I calculated the Fermi velocity and degree of spin polarisation near the Fermi level of 6 crystals that contain cobalt with PBEsol. The program used was the unnamed code. The results are collected in the table. The mean atomic mass column was not calculated. It comes from the formula of each crystal.

```
crystal   structure  mean atomic mass (u)  mean Fermi velocity (×10⁵ m/s)  degree of spin polarisation (%)
Fe2CoNi      P4/mmm                    57                           3.103                               75
CoCu2Ag        P3m1                    73                           4.141                               55
FeCo2Pt        Pmmm                    92                           2.973                               54
MnCoPtGe      F-43m                    95                           2.608                               54
TiCo2Cu        P3m1                    57                           2.490                               29
TaCo      CsCl type                   120                           2.610                                1
```

The highest degree of spin polarisation near the Fermi level in the table belongs to Fe2CoNi (75 %). The lowest degree of spin polarisation near the Fermi level belongs to TaCo (1 %). Crystals with a higher degree of spin polarisation near the Fermi level tend to have a higher Fermi velocity as well. This is a general trend and not a strict rule. The trend does not hold for Fe2CoNi and CoCu2Ag. Fe2CoNi has a degree of spin polarisation near the Fermi level of 75 %, while CoCu2Ag has 55 %. However, Fe2CoNi has a Fermi velocity of 3.103 ×10⁵ m/s, which is lower than the 4.141 ×10⁵ m/s of CoCu2Ag. CoCu2Ag has a degree of spin polarisation near the Fermi level of 55 %, and MnCoPtGe has 54 %. These are nearly the same. Their values of Fermi velocity, 4.141 ×10⁵ m/s and 2.608 ×10⁵ m/s, are clearly different.